# Effective electron mass, extinction coefficient at 589 nm and band gap computed for crystals that contain oxygen

For 9 crystals that contain oxygen, effective electron mass, extinction coefficient at 589 nm and band gap were calculated with PBEsol using VASP and are tabulated below.

```
crystal    structure  electron mass (mₑ)  extinction coefficient at 589 nm  band gap (eV)
InGaZnO4         R3m                0.19                              0.18           1.16
Sr2SiGeO6       Pmma                0.25                              0.13           1.04
BaSrSb2O6         Cm                0.31                              1.87           0.80
Zn2SiO4        I-42d                0.33                              0.00           2.71
SiPb6O8        F-43m                0.43                              0.00           2.10
Li8GeSnO8       Amm2                0.58                              0.00           3.21
Ta2MoO8         Cmm2                0.64                              0.07           1.26
Li2TaBiO6         R3                0.76                              0.27           1.61
V2MoO8          Cmm2                0.88                              0.25           0.70
```

On the whole, the band gap is smaller where the extinction coefficient at 589 nm is higher. Compared with Sr2SiGeO6, Li2TaBiO6 has the higher extinction coefficient at 589 nm (0.27 against 0.13), yet its band gap of 1.61 eV is larger than the 1.04 eV of Sr2SiGeO6.

With PBEsol, calculated band gaps tend to be smaller than measured values. Whether all of these crystals can be made does not follow from the calculations. Some are known only on paper.